Crystals that contain selenium: density of states near the Fermi level and formation energy

The table below lists the density of states near the Fermi level and formation energy of 16 crystals that contain selenium. I calculated all values with LDA in SIESTA. I should add that calculations of this kind say nothing about whether every one of these crystals can be made. Some exist only on paper.

| crystal | DOS within 0.2 eV of the Fermi level (states/eV per atom) | formation energy (eV/atom) |
|---|---|---|
| WPbSe4 (P2/m) | 0.366 | -0.241 |
| RuMoTe2Se2 (P2/m) | 0.465 | -0.201 |
| NaTi3Se6 (P-3m1) | 0.452 | -1.238 |
| MnGaSe2I (P2/m) | 0.417 | -0.195 |
| ScGe2BiSe5 (R3m) | 0.184 | -0.688 |
| TaSnSe4 (P-6m2) | 0.508 | -0.415 |
| Nb2Se3S (P3m1) | 0.930 | -1.004 |
| TiReSeS3 (P3m1) | 0.688 | -0.966 |
| Cu3SbSe4 (I-42m) | 0.358 | -0.036 |
| ZrTiSe4 (P-3m1) | 0.230 | -1.284 |
| CrCdSe2 (R3m) | 0.509 | -0.150 |
| Cd4Te3Se (R-3m) | 0.370 | -0.280 |
| NbSnSeS3 (P3m1) | 0.419 | -0.857 |
| ZrZnSeO2 (P4/mmm) | 0.261 | -1.851 |
| ReWSe3S (P3m1) | 0.578 | -0.401 |
| ZrTeSe (P3m1) | 0.242 | -1.164 |

- The highest density of states near the Fermi level in the table belongs to Nb2Se3S, at 0.930 states/eV per atom, and the lowest to ScGe2BiSe5, at 0.184 states/eV per atom.
- I looked for a link between the formation energy and the density of states near the Fermi level in these crystals and did not find a clear one.
- Averaging the density of states near the Fermi level gives 0.654 states/eV per atom for the 4 crystals that contain sulfur and 0.363 states/eV per atom for all the others.